The table summarizes PBEsol results from VASP for the formation energy and birefringence of 13 crystals that contain oxygen.

```
crystal    structure  formation energy (eV/atom)  birefringence, extraordinary less ordinary index
K3NaTeSO8       P3m1                     -1.6814                                             0.013
BaTiPbO4        I4mm                     -2.5387                                            -0.135
ScNbO4         I-4m2                     -3.1684                                            -0.136
LaNbGe2O8      I-4m2                     -2.3346                                             0.126
Ba4S3O         Pm-3m                     -2.1327                                             0.000
Mg2NbAlO6      Fm-3m                     -2.5195                                             0.000
ZrSiO4         P-6m2                     -3.0585                                             0.007
CrCdO4      I4_1/amd                     -1.5778                                             0.045
HfTiO4      I4_1/amd                     -3.3117                                             0.205
Sr6ZrO8        Fm-3m                     -3.0116                                             0.000
SnSiO4         F-43m                     -2.0408                                             0.000
Zn2GeO4       spinel                     -1.5913                                             0.000
Sr3V2O8         R-3m                     -2.9548                                             0.013
```

At one end of the range sits HfTiO4, with a birefringence of 0.205. At the other end is ScNbO4, with -0.136. For these crystals, the birefringence and the formation energy appear to vary independently of each other.